### Crystals of four elements: maximum atomic spin moments

Below are the maximum atomic spin moments for 8 crystals of four elements, calculated with PBE as implemented in VASP. The mean atomic mass in the table is not a calculated result but follows directly from the formula.

| crystal | structure | mean atomic mass (u) | max. spin moment of an atom (μB) |
|---|---|---|---|
| Y2CoRh2Sn5 | Cmc2_1 | 104 | 0.00 |
| Rb2CrHgF6 | Fm-3m | 54 | 2.17 |
| Mn3NiSb3As5 | Pm | 80 | 1.19 |
| Zr7Hf2Co2As4 | P4/mbm | 94 | 0.00 |
| LaTl4NiAu | Pnma | 173 | 0.00 |
| GdNiRuSi2 | I-4m2 | 75 | 6.80 |
| Zr3Hf6NiMo4 | P6_3/mmc | 128 | 0.00 |
| La9Y2In9Fe4 | Cmmm | 112 | 1.90 |

There is a general tendency for the maximum atomic spin moment to be smaller where the mean atomic mass is higher, with some exceptions. The trend breaks for La9Y2In9Fe4 relative to Zr7Hf2Co2As4, where a higher mean atomic mass (112 u rather than 94 u) comes with a maximum atomic spin moment that is larger, namely 1.90 μB rather than 0.00 μB.